Values of band gap and Debye temperature for crystals of space group Imm2 that contain arsenic

Here we look at 14 crystals of space group Imm2 that contain arsenic. For each one the table gives band gap and Debye temperature, calculated with PBEsol using GPAW.

| crystal | band gap (eV) | elastic Debye temperature (K) |
|---|---|---|
| In5Sb2As3 | 0.000 | 220.0 |
| In5SbAs4 | 0.000 | 229.5 |
| Al2InAs3 | 1.039 | 319.5 |
| Al3As2P | 1.317 | 419.3 |
| In3Sb2As | 0.000 | 208.3 |
| Al3SbAs2 | 0.967 | 340.4 |
| Al3Sb2As | 0.976 | 308.1 |
| In3AsP2 | 0.245 | 275.2 |
| Al3AsP2 | 1.333 | 468.3 |
| Al5As4P | 1.291 | 402.8 |
| AlIn2SbAs2 | 0.000 | 253.4 |
| Al5SbAs4 | 0.846 | 355.4 |
| AlB2As3 | 0.336 | 529.4 |
| Al3SbAsP | 1.019 | 368.2 |

For most crystals here, the band gap and the Debye temperature change in the same direction. A larger band gap usually comes with a higher Debye temperature. The tendency does not hold everywhere. Take Al2InAs3 and AlB2As3. The band gap of Al2InAs3 is 1.039 eV and that of AlB2As3 is 0.336 eV, so Al2InAs3 has the larger band gap. Even so, the Debye temperature of Al2InAs3 is lower than that of AlB2As3, 319.5 K compared with 529.4 K. It helps to look at a subset. Among the crystals, 10 contain aluminium. Their mean band gap is 0.912 eV, against 0.061 eV for the remaining ones.